The data set covers 8 crystals of space group I4mm. For each crystal it gives elastic constant C13, elastic constant C12, volume per atom and density, calculated with PET-OMat-S using UPET 0.3.1.

```
crystal     C13 (GPa)  C12 (GPa)  volume per atom (Å³)  density (g/cm³)
Al6CoCuMo          81       97.1                 16.60             4.23
BaNi2AsP           57       22.9                 19.47             6.15
ZrHfGa6            60       57.5                 17.44             8.19
VW2Si3Ge3          87      131.4                 14.29             9.30
ZrHfNbN3          115      242.8                 11.66             9.61
VWSi              165      152.5                 14.07            10.34
TaW2Si3Ge3         82      138.7                 14.86            10.56
Cu2Au2SnSb         77       66.1                 18.90            11.15
```

A larger volume per atom tends to go with a lower elastic constant C13. VWSi and ZrHfNbN3 are one exception to this. The volume per atom of VWSi is larger (14.07 Å³ against 11.66 Å³). Its elastic constant C13 is higher (165 GPa against 115 GPa). Compare VW2Si3Ge3 with VWSi. Their volumes per atom nearly match, at 14.29 Å³ and 14.07 Å³. Their elastic constants C13 do not, at 87 GPa and 165 GPa.